# Data on density and volume per atom for crystals of two elements

This table contains calculated density and volume per atom for 17 crystals of two elements. Method: PBE. Program: the unnamed code. Mean atomic mass: obtained from the formula, not computed.

```
crystal            density (g/cm³)  mean atomic mass (u)  volume per atom (Å³)
NaH (CsCl type)               1.53                  12.0                  13.0
Na3Cl2 (R-3c)                 1.57                  28.0                  29.5
KTi (P4/nmm)                  1.95                  43.5                  37.0
Si2C (CdI2 type)              3.50                  22.7                  10.8
Nb3Ag (ReO3 type)             5.17                  96.6                  31.1
FeO (R-3m)                    5.52                  35.9                  10.8
RuS2 (Pa-3)                   6.09                  55.1                  15.0
Cd3Se2 (P-3m1)                6.11                  99.0                  26.9
Zr5Cl (P-6m2)                 6.21                  81.9                  21.9
Li2W (P-6m2)                  6.67                  65.9                  16.4
SnO (NiAs type)               6.67                  67.4                  16.8
GaN (rock salt)               7.15                  41.9                   9.7
BaHf (WC type)                8.38                 157.9                  31.3
BiTe (WC type)                8.45                 168.3                  33.1
CdMo2 (R-3m)                  9.17                 101.4                  18.4
WC (P6_3mc)                  13.39                  97.9                  12.1
Ir4W (P4/mmm)                18.05                 190.5                  17.5
```

A higher density mostly goes with a higher mean atomic mass in this set. The tendency does not hold in every case. Compare GaN and Nb3Ag: the former has the higher density (7.15 g/cm³ against 5.17 g/cm³), but its mean atomic mass is lower (41.9 u against 96.6 u). The lower density of Nb3Ag, despite its heavier atoms, follows from the space they occupy. The volume per atom is 31.1 Å³, compared with 9.7 Å³ for GaN. The density is highest for Ir4W (18.05 g/cm³) and lowest for NaH (1.53 g/cm³).